Table: density of states near the Fermi level and work function of films with (11-20) faces

This table collects calculated density of states near the Fermi level and work function for 10 films with (11-20) faces. The calculations used r2SCAN and were carried out in VASP. Before the present calculations, each structure was relaxed with PBE.

| crystal | crystal structure | film | DOS within 0.2 eV of the Fermi level (states/eV per atom) | work function (eV) |
|---|---|---|---|---|
| PdPt(11-20) | R-3m | 9.8 Å | 1.82 | 5.051 |
| CaGa2(11-20) | P6/mmm | 6.5 Å | 0.97 | 4.003 |
| Re(11-20) | hcp | 6.9 Å | 0.95 | 4.720 |
| FePd(11-20) | R-3m | 6.8 Å | 0.80 | 4.342 |
| HfMoCN(11-20) | P3m1 | 4.5 Å | 0.67 | 3.822 |
| LiYGa4(11-20) | P-6m2 | 6.5 Å | 0.57 | 4.318 |
| NiAuSn2(11-20) | P-3m1 | 12.5 Å | 0.57 | 4.571 |
| HfMoN2(11-20) | P-6m2 | 9.1 Å | 0.51 | 2.783 |
| ZrHfN2(11-20) | P-6m2 | 6.3 Å | 0.46 | 3.937 |
| Li2F(11-20) | CdI2 type | 4.3 Å | 0.22 | 2.628 |

Of the crystals in the table, PdPt(11-20) has the highest density of states near the Fermi level, at 1.82 states/eV per atom, and Li2F(11-20) has the lowest density of states near the Fermi level, at 0.22 states/eV per atom. As a rule, the work function rises as the density of states near the Fermi level rises, although individual crystals deviate. The tendency does not hold for CaGa2(11-20) and NiAuSn2(11-20). Although CaGa2(11-20) has a higher density of states near the Fermi level (0.97 states/eV per atom against 0.57 states/eV per atom), its work function is smaller (4.003 eV against 4.571 eV).